**Films with (100) faces that contain oxygen: calculated minimum direct gap and electron affinity**

Each of the 12 films with (100) faces that contain oxygen in the table was calculated with PBEsol in Quantum ESPRESSO 7.5, and the columns give the resulting minimum direct gap and electron affinity. The crystal structures were relaxed beforehand with a different method, PBE.

```
crystal	crystal structure	film	minimum direct gap (eV)	electron affinity (eV)
TiGeO4(100)	Cmmm	16.2 Å	1.154	6.36
TiO2(100)	–	9 Å, O at the surface	2.410	5.30
MgGeO3(100)	C2/m	11.6 Å	1.727	5.17
Hf2SeO3(100)	–	10 Å, Se at the surface	0.905	4.81
SiSnSeO3(100)	–	9 Å, Se at the surface	0.474	4.75
SiO2(100)	rutile	10.6 Å	4.533	4.04
YTaO4(100)	I-4m2	6.0 Å	1.954	3.94
ZrTiO4(100)	I-4m2	7.8 Å	3.181	3.93
ZrO2(100)	P4_2/mnm	12.3 Å	3.625	3.92
Al3InO6(100)	–	12 Å, In at the surface	3.005	3.60
HfO2(100)	–	10 Å, O at the surface	4.166	2.88
ZrHfO4(100)	I-4m2	8.0 Å	4.262	2.86
```

The electron affinity ranges from 2.86 eV for ZrHfO4(100) to 6.36 eV for TiGeO4(100). Crystals with a larger minimum direct gap mostly have a smaller electron affinity, though not without exception. SiO2(100) has a larger minimum direct gap than Al3InO6(100) (4.533 eV against 3.005 eV), yet its electron affinity is larger: 4.04 eV against 3.60 eV. The mean electron affinity is 5.20 eV among the 3 crystals that contain titanium and 4.00 eV among the others.